The table lists Fermi velocity and volume per atom for 6 crystals that contain indium, all computed with PBEsol in VASP.

```
crystal           mean Fermi velocity (×10⁵ m/s)  volume per atom (Å³)
Li3In (Fm-3m)                              8.546                17.728
InBAsP (Pmm2)                              5.104                18.629
InAu2Sn (P4/mmm)                          11.125                20.651
InAgSn (Amm2)                             11.100                22.416
CaLiIn2 (F-43m)                            5.797                23.180
InCuSn2 (P-3m1)                            9.316                23.200
```

The largest volume per atom belongs to InCuSn2 (23.200 Å³) and the smallest to Li3In (17.728 Å³). I see no consistent link between the volume per atom and the Fermi velocity in these data. The volume per atom averages 22.089 Å³ over the 3 crystals that contain tin and 19.846 Å³ over the rest. With almost equal volume per atom (23.180 Å³ and 23.200 Å³), CaLiIn2 and InCuSn2 still differ clearly in Fermi velocity (5.797 ×10⁵ m/s and 9.316 ×10⁵ m/s).